# Volume per atom and density for a set of crystals of space group F-43m that contain nitrogen

Calculations with GPAW 26.7.0 at the PBE level have now been completed for 7 crystals of space group F-43m that contain nitrogen, and the table gives their volume per atom and density. The mean atomic mass is not a calculated result but follows from the formula.

| crystal | volume per atom (Å³) | density (g/cm³) | mean atomic mass (u) |
|---|---|---|---|
| CaMgAgN | 17.69 | 4.4 | 47 |
| TiSi4GeN8 | 9.24 | 4.4 | 25 |
| SrMgAgN | 19.66 | 4.9 | 58 |
| BaMgAgN | 21.97 | 5.4 | 71 |
| Zr5SiN8 | 12.77 | 5.5 | 43 |
| HfSi4GeN8 | 9.67 | 5.8 | 34 |
| Ge5SnN8 | 10.84 | 6.5 | 42 |

In this set, volume per atom and mean atomic mass put the crystals in one and the same order. Among these crystals, BaMgAgN has the largest volume per atom (21.97 Å³) and TiSi4GeN8 the smallest (9.24 Å³). With PBE, calculated volumes tend to be slightly too large, and densities accordingly slightly too low.